The table below lists the calculated effective electron mass and effective hole mass of 15 sheets that contain sulfur. All values were obtained with LDA in GPAW. The crystal structures used here had previously been relaxed with PBE+D3(BJ).

| crystal | form | electron mass (mₑ) | hole mass (mₑ) |
|---|---|---|---|
| TiSn2S6 | 2 layers | 0.97 | 0.30 |
| Sb2S3 | 2 layers | 0.14 | 0.90 |
| W2MoSe2S4 | single layer | 0.49 | 0.52 |
| GeSn3Se4S4 | single layer | 0.37 | 0.95 |
| SnS2 | 3 layers | 0.37 | 1.75 |
| HfS2 | 3 layers | 0.42 | 0.24 |
| Sb6Te8S | 2 layers | 0.09 | 0.22 |
| GaS | 2 layers | 0.50 | 3.36 |
| As2S3 | 2 layers | 1.35 | 0.92 |
| WS2 | single layer | 0.31 | 0.42 |
| GeSnS4 | 2 layers | 0.38 | 0.52 |
| PtSnSeS3 | 2 layers | 0.75 | 0.73 |
| ZrHf2TiS8 | 2 layers | 0.47 | 0.20 |
| Sn3Se5S | 2 layers | 0.30 | 0.35 |
| WMo2S6 | single layer | 0.43 | 0.54 |

The effective hole mass ranges from 0.20 mₑ for ZrHf2TiS8 to 3.36 mₑ for GaS. The effective electron mass does not appear to follow the effective hole mass in any recognisable way here.